## Crystals that contain oxygen: band gaps

The table below lists the band gaps of 10 crystals that contain oxygen, as calculated with HSE03 in VASP. All structures entered the calculations in the form obtained from an earlier relaxation with r2SCAN. The mean atomic mass requires no calculation of the kind described above, since it is fixed by the formula.

| crystal | structure | band gap (eV) | mean atomic mass (u) |
|---|---|---|---|
| LiVPO5 | Pnma | 2.565 | 21 |
| Sr2MgGe2O7 | P-42_1m | 5.197 | 38 |
| BaAg2O2 | I4_1/amd | 2.832 | 77 |
| Ba2HfTiO6 | Amm2 | 3.923 | 60 |
| NaLaHfSnO6 | I-4 | 5.576 | 56 |
| LaAlO3 | P3m1 | 3.371 | 43 |
| CdCo2O4 | Pmmn | 3.114 | 42 |
| Ba4Zr3TiO12 | P4/mmm | 2.935 | 53 |
| SrZrO3 | I4/mcm | 4.942 | 45 |
| TiO2 | I4_1/amd | 3.281 | 27 |

The band gap is largest for NaLaHfSnO6, which reaches 5.576 eV, and smallest for LiVPO5, which has 2.565 eV. No clear tendency links the mean atomic mass with the band gap in this set of crystals.